This table gives calculated density and volume per atom for 7 crystals that contain aluminium. The method is LDA, and the program is Quantum ESPRESSO 7.5. Mean atomic masses are given by the formula of each crystal and are not results of the calculations.

| crystal | density (g/cm³) | volume per atom (Å³) | mean atomic mass (u) |
|---|---|---|---|
| Al4Pt (Ccce) | 5.919 | 17.003 | 60.6 |
| AlNi6Si (P4/mmm) | 8.190 | 10.321 | 50.9 |
| YAl4Ni3 (Im-3m) | 5.425 | 14.268 | 46.6 |
| AlMoB (Cmcm) | 6.587 | 11.239 | 44.6 |
| TiAl (P-3m1) | 3.893 | 15.961 | 37.4 |
| Al4GeC2 (R3m) | 3.462 | 14.019 | 29.2 |
| MgAl (Pmma) | 2.330 | 18.276 | 25.6 |

There is a tendency for the density to be higher in crystals whose mean atomic mass is higher. Al4Pt and AlNi6Si go against the tendency. With 60.6 u against 50.9 u, the mean atomic mass of Al4Pt is higher, while its density, 5.919 g/cm³, is lower than that of AlNi6Si, 8.190 g/cm³. Why is Al4Pt the less dense crystal despite its heavier atoms? Its atoms take up more room, 17.003 Å³ per atom compared with 10.321 Å³ for AlNi6Si. Since density is mean atomic mass divided by volume per atom, this accounts for the difference. AlNi6Si has the highest density in the table, 8.190 g/cm³, and MgAl has the lowest, at 2.330 g/cm³.